## Calculated c-axis lattice thermal conductivity at 300 K and bulk modulus across crystals of space group P3m1

Here are 7 crystals of space group P3m1 with their c-axis lattice thermal conductivity at 300 K and bulk modulus. None of these numbers were measured. They come from PET-OMat-S calculations run in UPET 0.3.1.

```
crystal      c-axis lattice thermal conductivity at 300 K (W/(m K))  bulk modulus (GPa)
Cd5HgTe4Se2                                                    1.45               36.51
Al2InAs3                                                      12.30               59.42
In2AsP                                                        30.67               51.76
MgCd5Te4Se2                                                    2.97               36.92
Al3Ga2InP6                                                    18.59               74.44
TiSi2C3                                                       52.76              182.94
AlGaInSb3                                                      9.02               41.96
```

In most cases, the crystal with the higher bulk modulus also has the higher c-axis lattice thermal conductivity at 300 K. The tendency does not hold for Al2InAs3 and In2AsP. With 59.42 GPa against 51.76 GPa, Al2InAs3 has the higher bulk modulus, but with 12.30 W/(m K) against 30.67 W/(m K), its c-axis lattice thermal conductivity at 300 K is lower. At the top for c-axis lattice thermal conductivity at 300 K stands TiSi2C3, with 52.76 W/(m K). At the bottom stands Cd5HgTe4Se2, with 1.45 W/(m K).

Calculations like these cannot tell whether every one of these crystals can actually be made. Some exist only on paper.